Calculated quantities: mean nearest-neighbour distance, formation energy and isotopically pure lattice thermal conductivity at 300 K. Set: 8 crystals that contain indium. Method: PET-OMAD-S+D3(BJ). Program: UPET 0.3.1. It cannot be concluded from these calculations that all of these crystals can be made. Some exist only on paper.

```
crystal    structure  mean nearest-neighbour distance (Å)  formation energy (eV/atom)  lattice thermal conductivity at 300 K, single isotopes (W/(m K))
AlGaInP3        Imm2                                2.376                       -0.33                                                                30
AlGaIn2P4        R3m                                2.401                       -0.27                                                                29
Al2GaInP4      I-42m                                2.360                       -0.38                                                                25
ScInN2      I4_1/amd                                2.210                       -1.03                                                                11
AlGaInSb3       Imm2                                2.656                       -0.02                                                                10
Sc2GaInN4       C2/m                                2.177                       -1.13                                                                 8
LuInN2      I4_1/amd                                2.278                       -0.85                                                                 6
ScGaIn2N4        R3m                                2.217                       -0.57                                                                 6
```

In general, where the mean nearest-neighbour distance is larger, the formation energy is higher too. Compare LuInN2 (mean nearest-neighbour distance 2.278 Å, formation energy -0.85 eV/atom) with ScGaIn2N4 (mean nearest-neighbour distance 2.217 Å, formation energy -0.57 eV/atom). Here the crystal with the larger mean nearest-neighbour distance has the lower formation energy.